**Screening results: bulk modulus, longitudinal speed of sound and lattice parameter a for crystals of space group P3m1 that contain carbon**

For this screening we calculated the bulk modulus, longitudinal speed of sound and lattice parameter a of 20 crystals of space group P3m1 that contain carbon using PET-OMAD-S as implemented in UPET 0.3.1, and the results are collected in the table.

\begin{tabular}{lrrr}
\hline
crystal & bulk modulus (GPa) & longitudinal speed of sound (km/s) & a (Å) \\
\hline
TiWC & 228.64 & 5.782 & 2.99 \\
Nb2WCN2 & 319.01 & 7.419 & 2.92 \\
Si4Ge3Sn2C3 & 101.54 & 6.019 & 3.62 \\
HfSiGeC & 106.81 & 4.968 & 3.78 \\
ZrSiGeC & 97.82 & 5.672 & 3.81 \\
NbWC & 250.23 & 5.559 & 3.07 \\
HfTaNb2C2 & 181.71 & 5.011 & 3.14 \\
Si5C & 103.86 & 8.424 & 3.56 \\
TiSi3C4 & 194.72 & 10.024 & 3.13 \\
HfMoCO & 240.91 & 5.654 & 2.97 \\
ZrNbCN & 251.01 & 7.607 & 3.12 \\
NbSiC2 & 194.39 & 7.609 & 3.20 \\
HfGeSnC & 99.49 & 4.326 & 3.40 \\
Ta2V2CN & 233.99 & 5.606 & 2.98 \\
HfWC & 222.17 & 4.879 & 3.11 \\
ZrHf3Al2C2 & 124.58 & 5.219 & 3.26 \\
ZrTa2MoC2 & 207.63 & 5.212 & 3.11 \\
Si3Ge3SnC & 84.84 & 5.786 & 3.80 \\
ZrWC & 212.06 & 5.268 & 3.12 \\
MoSi3C4 & 213.34 & 9.066 & 3.08 \\
\hline
\end{tabular}

There is a general tendency for a larger lattice parameter a to come with a lower bulk modulus, with some exceptions. An exception to this trend shows up with ZrNbCN and TiWC. Although ZrNbCN has the larger lattice parameter a of the two (3.12 Å against 2.99 Å), its bulk modulus is higher, at 251.01 GPa against 228.64 GPa. The bulk modulus spans from 84.84 GPa for Si3Ge3SnC up to 319.01 GPa for Nb2WCN2.